### Computed mean nearest-neighbour distance, band gap and lattice parameter b for a set of crystals of space group P2_1/m that contain germanium

Calculated values (LDA, VASP) of the mean nearest-neighbour distance, band gap and lattice parameter b for 7 crystals of space group P2_1/m that contain germanium follow.

| crystal | mean nearest-neighbour distance (Å) | band gap (eV) | b (Å) |
|---|---|---|---|
| NiRuGe2 | 2.3795 | 0.00 | 3.10 |
| NiPdGe2 | 2.3677 | 0.00 | 3.47 |
| Ni4SiGe3 | 2.2889 | 0.00 | 3.37 |
| GeSn2N4 | 1.9099 | 0.71 | 3.29 |
| Hf2GeN4 | 1.9294 | 1.59 | 3.33 |
| SiGeSnN4 | 1.7978 | 1.88 | 3.10 |
| Si2GeN4 | 1.7403 | 3.79 | 2.95 |

Crystals with a larger band gap mostly have a smaller lattice parameter b. An exception: Hf2GeN4, with band gap 1.59 eV, has a lattice parameter b of 3.33 Å, while NiRuGe2, with band gap 0.00 eV, has 3.10 Å. So Hf2GeN4 has the larger band gap, but its lattice parameter b is larger.

The largest lattice parameter b in the table belongs to NiPdGe2 (3.47 Å), the smallest to Si2GeN4 (2.95 Å). For the 3 crystals that contain silicon, the mean lattice parameter b is 3.14 Å, against 3.30 Å for the others.